Formation energy, degree of spin polarisation near the Fermi level and net spin moment per atom of crystals of three elements

We calculated the formation energy, degree of spin polarisation near the Fermi level and net spin moment per atom of 6 crystals of three elements. The method was PBEsol. The calculations ran in VASP 6.6.1.

```
crystal    structure  formation energy (eV/atom)  degree of spin polarisation (%)  net moment per atom (μB)
Co3Ni3Cu2      P-4m2                      0.1051                            73.75                       0.8
CoNi2Cu        F-43m                      0.1518                            67.78                       0.6
Co5CuSn2        Pmm2                      0.0546                            65.02                       0.6
CoIrW           Imma                      0.0349                            31.39                       0.3
Co3Au3Ru2       P4mm                      0.3257                            30.02                       0.9
MgCu3O4       P4/mmm                     -1.0813                            14.52                       0.1
```

As a rule, a larger net spin moment per atom goes with a higher formation energy in this table. Compare Co3Ni3Cu2 with CoNi2Cu. Co3Ni3Cu2 has a net spin moment per atom of 0.8 μB, CoNi2Cu one of 0.6 μB. Still, Co3Ni3Cu2 has a lower formation energy, with 0.1051 eV/atom against 0.1518 eV/atom. The formation energy ranges from -1.0813 eV/atom for MgCu3O4 to 0.3257 eV/atom for Co3Au3Ru2.